The 11 films that contain indium in the table come with their band gap and surface energy. These are r2SCAN results from GPAW.

| crystal | crystal structure | film | band gap (eV) | surface energy (J/m²) |
|---|---|---|---|---|
| InSb(110) | zinc blende | 13.8 Å | 0.8 | 0.45 |
| InNi(110) | CsCl type | 13.2 Å | 0.0 | 1.01 |
| Lu2InPd2(100) | P4/mbm | 3.8 Å | 0.0 | 1.41 |
| Al2GaInTe3Se(010) | Immm | 11.7 Å | 0.0 | 0.23 |
| In2O3(0001) | R-3c | 7.4 Å | 2.1 | 1.27 |
| Ga2InSb3(100) | I-4m2 | 4.4 Å | 1.0 | 0.43 |
| Al2In(11-20) | CdI2 type | 6.0 Å | 0.0 | 0.53 |
| In2AsP(11-20) | P3m1 | 6.3 Å | 1.4 | 0.61 |
| InN(110) | zinc blende | 16.1 Å | 0.4 | 1.53 |
| LiIn(110) | CsCl type | 4.7 Å | 0.0 | 0.44 |
| YSc2In3N6(100) | C2/m | 7.0 Å | 1.6 | 1.26 |

The table shows no clear link between surface energy and band gap. The surface energy ranges from 0.23 J/m² for Al2GaInTe3Se(010) to 1.53 J/m² for InN(110).